Using Quantum ESPRESSO with PBE+D3(BJ), I calculated the volume per atom and band gap of 6 crystals of space group P-4m2, as listed below. The mean atomic mass was not a result of the calculations but followed from the formula.

| crystal | volume per atom (Å³) | band gap (eV) | mean atomic mass (u) |
|---|---|---|---|
| Bi2SI2O | 26.62 | 1.22 | 119.97 |
| Hg2TeSe | 32.36 | 0.00 | 151.94 |
| Bi2SBr2O | 23.29 | 1.15 | 104.30 |
| Bi2SCl2O | 21.61 | 1.24 | 89.49 |
| Al2SbAs | 25.78 | 0.73 | 62.66 |
| AlInBi2 | 35.01 | 0.00 | 139.94 |

In terms of volume per atom, AlInBi2 was at the top with 35.01 Å³ and Bi2SCl2O at the bottom with 21.61 Å³. There was a general tendency for a larger volume per atom to go with a smaller band gap. This did not hold for Bi2SI2O compared with Bi2SBr2O. With a larger volume per atom of 26.62 Å³ against 23.29 Å³, Bi2SI2O still had a larger band gap, 1.22 eV against 1.15 eV. Taking only the 3 crystals that contain sulfur, I got a mean volume per atom of 23.84 Å³. The others gave a mean of 31.05 Å³. Down one group, the volume per atom increased at each step, as the series Bi2SCl2O 21.61 Å³, Bi2SBr2O 23.29 Å³, Bi2SI2O 26.62 Å³ showed.